**Crystals of space group P2_1/m: lattice parameter c, static permittivity, minimum direct gap and maximum zone-centre phonon frequency without LO shift**

This table holds calculated lattice parameter c, static permittivity, minimum direct gap and maximum zone-centre phonon frequency without LO shift for 8 crystals of space group P2_1/m. The method is PBEsol, and the program is the unnamed code.

| crystal | c (Å) | static relative permittivity | minimum direct gap (eV) | max. phonon at Γ, no LO shift (cm⁻¹) |
|---|---|---|---|---|
| KClO3 | 7.08 | 5.3 | 5.394 | 968 |
| Y2Si2O7 | 7.33 | 9.9 | 5.324 | 1027 |
| Lu2Si2O7 | 7.25 | 10.0 | 5.013 | 1033 |
| HfTiO4 | 9.29 | 10.6 | 3.630 | 982 |
| La2Si2O7 | 7.60 | 11.1 | 4.898 | 1001 |
| Sc2Si2O7 | 7.03 | 13.6 | 4.654 | 1035 |
| Si2CN4 | 7.29 | 15.6 | 2.377 | 1197 |
| TiSnO3 | 6.69 | 27.1 | 2.112 | 770 |

Of all entries, TiSnO3 has the highest static permittivity (27.1) and KClO3 the lowest (5.3). By and large, the crystals with the higher static permittivity are those with the smaller minimum direct gap. Against this tendency, the static permittivity of La2Si2O7 exceeds that of HfTiO4 (11.1 against 10.6), while its minimum direct gap is larger: 4.898 eV against 3.630 eV. Replacing one element by its heavier group neighbours gives no steady trend in static permittivity: Sc2Si2O7 13.6, Y2Si2O7 9.9, La2Si2O7 11.1.